**Mean nearest-neighbour distance and work function of single layers that contain sulfur**

What we had here were 9 single layers that contain sulfur, and for each of them we calculated the mean nearest-neighbour distance and work function with PBE, using SIESTA.

| crystal | mean nearest-neighbour distance (Å) | work function (eV) |
|---|---|---|
| NbSnSe2S2 | 2.5849 | 5.625 |
| TaSnS4 | 2.5036 | 5.559 |
| Nb2SnS6 | 2.5265 | 5.531 |
| Nb2PdS6 | 2.4238 | 5.530 |
| FePS3 | 2.1595 | 5.168 |
| MoS2 | 2.4228 | 5.093 |
| WS2 | 2.4298 | 4.942 |
| CoPS3 | 2.1846 | 4.715 |
| ReMoS4 | 2.4063 | 4.428 |

We saw mean nearest-neighbour distance follow work function in the main, so that a larger work function usually went with a larger mean nearest-neighbour distance. FePS3 and WS2 were among the cases that broke the trend. With 5.168 eV, FePS3 had a work function that was larger than the 4.942 eV of WS2, and still its mean nearest-neighbour distance of 2.1595 Å was smaller than the 2.4298 Å of WS2. NbSnSe2S2 stood out with the largest mean nearest-neighbour distance of the set, 2.5849 Å, and FePS3 with the smallest mean nearest-neighbour distance, 2.1595 Å.